### Films that contain oxygen: electron affinity and band gap

Using r2SCAN in the unnamed code, the electron affinity and band gap were calculated for 9 films that contain oxygen, and the results are tabulated below.

```
crystal,crystal structure,film,electron affinity (eV),band gap (eV)
Mg2ZnO3(11-20),P-3m1,4.5 Å,3.443,0.985
MgTiO3(0001),R-3,4.7 Å,1.725,2.526
ZrTiO4(100),–,"10 Å, O at the surface",3.857,2.773
RbSrCO3F(11-20),P-6m2,10.5 Å,1.232,4.301
HfO2(001),P2_1/c,13.1 Å,3.090,4.272
Li3Al2GaO6(010),C2/m,12.8 Å,2.075,4.164
TiGeO4(010),Cmmm,9.6 Å,6.575,1.195
V2Mn2O7(010),C2/m,12.8 Å,4.545,0.662
LaYO3(11-20),P-3m1,3.8 Å,1.226,3.226
```

Where the electron affinity is larger, the band gap is mostly smaller. HfO2(001) and MgTiO3(0001) run against this: HfO2(001) has the larger electron affinity (3.090 eV against 1.725 eV), yet its band gap is larger, 4.272 eV against 2.526 eV.